Calculation results for crystals that contain tantalum, densities of states near the Fermi level

VASP was used with TPSS to calculate the densities of states near the Fermi level of 11 crystals that contain tantalum. The table gives the results. All structures had first been relaxed with PBE. The mean atomic mass is not a calculated result. It follows from the formula.

| crystal | mean atomic mass (u) | DOS within 0.2 eV of the Fermi level (states/eV per atom) |
|---|---|---|
| TaVSe5 (I4mm) | 89.54 | 0.51 |
| TaSnS2 (P6_3/mmc) | 90.94 | 0.34 |
| TiTaC2 (R3m) | 63.21 | 0.35 |
| TaC (P3m1) | 96.48 | 0.45 |
| TaNbAsP (Imm2) | 94.94 | 0.15 |
| TaNbC2 (R-3m) | 74.47 | 0.35 |
| TaNbSe5 (Pm) | 95.53 | 0.61 |
| TaSi2 (P6_222) | 79.04 | 0.34 |
| TaC (WC type) | 96.48 | 0.85 |
| TaRu3C4 (Cmmm) | 66.53 | 0.62 |
| HfTa2NbN4 (Cmmm) | 86.17 | 0.38 |

The density of states near the Fermi level is highest for TaC (WC type) and lowest for TaNbAsP. The values are 0.85 states/eV per atom and 0.15 states/eV per atom. Knowing the density of states near the Fermi level of a crystal in this table says little about its mean atomic mass.